Calculations with PBE+D3(BJ) in VASP give the minimum direct gap, ionisation energy and effective electron mass for each of the 10 sheets that contain bromine in the table.

| crystal | form | minimum direct gap (eV) | ionisation energy (eV) | electron mass (mₑ) |
|---|---|---|---|---|
| CuTeBr | single layer | 0.86 | 5.0 | 1.61 |
| BiBr3 | single layer | 3.13 | 7.2 | 0.50 |
| NbSe2Br2 | 2 layers | 0.96 | 5.1 | 1.81 |
| Cd3HgBr3Cl5 | single layer | 2.70 | 7.4 | 0.76 |
| InBr3 | 2 layers | 2.77 | 7.2 | 0.48 |
| MoTe4Br | single layer | 1.05 | 5.1 | 0.39 |
| AuBr | single layer | 1.95 | 5.3 | 1.61 |
| YBr3 | single layer | 4.04 | 7.5 | 1.21 |
| GaAgBr4 | 2 layers | 1.26 | 6.0 | 0.50 |
| AgSbBr4 | single layer | 1.44 | 6.0 | 0.44 |

As a tendency, a larger minimum direct gap goes with a higher ionisation energy. A few crystals may depart from it. Compare BiBr3 with Cd3HgBr3Cl5: the minimum direct gap is larger for BiBr3 (3.13 eV) than for Cd3HgBr3Cl5 (2.70 eV), while the ionisation energy of BiBr3 (7.2 eV) is lower than that of Cd3HgBr3Cl5 (7.4 eV). This is an exception to the tendency. No crystal in the table has an ionisation energy above that of YBr3, which is 7.5 eV, and none has one below that of CuTeBr, which is 5.0 eV.